A comparison of bulk modulus and Debye temperature across crystals of space group P6_3/mmc

The table below lists the bulk modulus and Debye temperature of 17 crystals of space group P6_3/mmc, all calculated with MACE-MPA-0 in MACE.

```
crystal,bulk modulus (GPa),elastic Debye temperature (K)
CsTaCl3,18.02,149.41
GdTlHg,47.24,150.42
BaAgBi,29.28,165.29
Li2AuP,54.77,265.74
Zr2InSi,95.97,314.23
Sb2CS,96.01,317.02
Ru3Ge,273.22,321.86
AlInCu2O5,147.37,338.88
Ta3VC2,257.25,354.03
VCu3,131.07,354.05
BaAl2P2,66.93,391.04
Hf3AlC2,176.19,441.53
GaInO3,160.49,480.91
ScZn4AlO7,154.62,498.02
Ti2AlB,112.15,502.31
Nb3AlC2,218.06,579.91
Hf4Al3C6,236.21,586.89
```

In terms of Debye temperature, the table spans from CsTaCl3, at 149.41 K, up to Hf4Al3C6, at 586.89 K. A higher bulk modulus generally goes along with a higher Debye temperature in this set.

An example of an exception is provided by Ru3Ge and Ti2AlB. The bulk modulus is higher for Ru3Ge (273.22 GPa) than for Ti2AlB (112.15 GPa), but the Debye temperature is lower for Ru3Ge, at 321.86 K against 502.31 K. The comparison of Ta3VC2 with ScZn4AlO7 gives a further case of this kind. With a bulk modulus of 257.25 GPa, Ta3VC2 lies above ScZn4AlO7 at 154.62 GPa, and still its Debye temperature (354.03 K) is lower than that of ScZn4AlO7 (498.02 K). If we separate the 7 crystals that contain aluminium from the rest, their mean Debye temperature is 476.94 K, against 287.30 K for the others.